## Minimum optical phonon frequency, shear modulus and elastic constant C13 of crystals of three elements: calculated values

I calculated the minimum optical phonon frequency, shear modulus and elastic constant C13 of 12 crystals of three elements with PET-MAD-S 1.6, using UPET 0.3.1, and the values are collected below. The mean atomic mass is not a calculated result but follows from the formula.

| crystal | structure | min. optical phonon at Γ (cm⁻¹) | mean atomic mass (u) | shear modulus (GPa) | C13 (GPa) |
|---|---|---|---|---|---|
| Tl3SbTe3 | R3m | 19.7 | 159.67 | 5.10 | 11.5 |
| Ta3VS10 | P-4 | 53.2 | 65.31 | 21.83 | 19.7 |
| Mg4AlSb | R-3m | 78.5 | 40.99 | 29.70 | 22.7 |
| NaAgBr2 | P3m1 | 26.3 | 72.67 | 12.06 | 24.6 |
| Al2TeC | R3m | 117.7 | 48.39 | 48.32 | 32.2 |
| Mg3Hg2Te5 | I-4m2 | 19.7 | 111.21 | 11.32 | 32.6 |
| Y4GaSb | R-3m | 63.2 | 91.18 | 15.89 | 41.3 |
| TiAl2Pt | P3m1 | 85.5 | 74.23 | 55.06 | 79.8 |
| Zr2VN3 | P-6m2 | 123.2 | 45.90 | 147.49 | 114.2 |
| TaVGe | P3m1 | 123.2 | 101.51 | 47.99 | 137.4 |
| TiWC | R3m | 194.6 | 81.24 | 71.86 | 153.3 |
| Ta2NbC3 | P-3m1 | 83.3 | 81.81 | 132.87 | 182.9 |

Crystals with a higher shear modulus mostly have a higher elastic constant C13 as well. One exception is Ta3VS10: its shear modulus is higher than that of Mg3Hg2Te5 (21.83 GPa against 11.32 GPa), yet its elastic constant C13 is lower (19.7 GPa against 32.6 GPa).

I find a further exception in Y4GaSb and Mg4AlSb. For Y4GaSb I get a shear modulus of 15.89 GPa and an elastic constant C13 of 41.3 GPa, whereas Mg4AlSb, with the higher shear modulus of 29.70 GPa, has an elastic constant C13 of 22.7 GPa, which is lower. With a shear modulus of 48.32 GPa for Al2TeC and 47.99 GPa for TaVGe, the two are close, yet the elastic constant C13 differs clearly: 32.2 GPa against 137.4 GPa.